## Films that contain lead: ionisation energy and band gap

This page gathers ionisation energy and band gap for 11 films that contain lead. None of these numbers are measured. They come from PBEsol calculations run in GPAW 26.7.0.

| crystal | crystal structure | film | ionisation energy (eV) | band gap (eV) |
|---|---|---|---|---|
| SnPbF4(001) | – | 8 Å, Sn at the surface | 6.36 | 3.8 |
| Pb2P2S7(001) | C2 | 7.3 Å | 5.86 | 2.0 |
| CdPbO2(010) | P2_1/m | 6.0 Å | 5.01 | 1.9 |
| SnPbTeS(11-20) | R3m | 4.3 Å | 4.69 | 1.2 |
| Sn3PbO8(100) | Cmmm | 6.8 Å | 7.74 | 1.0 |
| PbSe(110) | rock salt | 8.6 Å | 4.68 | 1.0 |
| CdPbSe2(11-20) | R-3m | 8.3 Å | 4.85 | 1.0 |
| Pb6SeS5(010) | C2/m | 12.6 Å | 4.51 | 0.9 |
| GeSnPbC(11-20) | P3m1 | 8.1 Å | 4.46 | 0.4 |
| Ge2SnPb3Te6(110) | – | 10 Å, Ge at the surface | 4.58 | 0.4 |
| Pb3TeSe2(110) | P2/m | 3.8 Å | 4.27 | 0.2 |

Sn3PbO8(100) comes out on top in ionisation energy, at 7.74 eV, while Pb3TeSe2(110) sits at the bottom with 4.27 eV. On the whole, a larger band gap goes with a higher ionisation energy in this table. Expect some exceptions. Not every pair follows this. For CdPbO2(010) the band gap is 1.9 eV and the ionisation energy is 5.01 eV. For Sn3PbO8(100) they are 1.0 eV and 7.74 eV. So the larger band gap here comes with the lower ionisation energy. Crystals that contain selenium (4 of them) have a mean ionisation energy of 4.58 eV, whereas the other crystals average 5.53 eV.